**Calculated density of states near the Fermi level, Poisson's ratio and density of crystals of two elements**

Listed below are 7 crystals of two elements. For each, the density of states near the Fermi level, Poisson's ratio and density were calculated with PBEsol, using VASP.

| crystal | DOS within 0.2 eV of the Fermi level (states/eV per atom) | Poisson's ratio | density (g/cm³) |
|---|---|---|---|
| LaCd (CsCl type) | 1.3 | 0.3360 | 7.25 |
| BaPd5 (P6/mmm) | 0.9 | 0.3224 | 9.92 |
| GaPt3 (Cu3Au type) | 0.6 | 0.3323 | 18.49 |
| AlFe3 (Cu3Au type) | 0.6 | 0.3610 | 6.93 |
| TaMo3 (P4/mmm) | 0.5 | 0.3078 | 12.28 |
| TaSi (Cmmm) | 0.4 | 0.2926 | 11.28 |
| Si7C (P-4m2) | 0.1 | 0.2464 | 2.51 |

The highest Poisson's ratio in the table belongs to AlFe3, at 0.3610. The lowest belongs to Si7C, at 0.2464. Crystals with a higher Poisson's ratio mostly have a higher density of states near the Fermi level as well. This is a tendency, and exceptions occur.

AlFe3 and BaPd5 form an exception. The Poisson's ratio of AlFe3 is 0.3610, against 0.3224 for BaPd5. The density of states near the Fermi level of AlFe3 is 0.6 states/eV per atom, which is lower than the 0.9 states/eV per atom of BaPd5. LaCd and GaPt3 agree closely in Poisson's ratio, with 0.3360 and 0.3323. They differ clearly in density of states near the Fermi level, with 1.3 states/eV per atom and 0.6 states/eV per atom.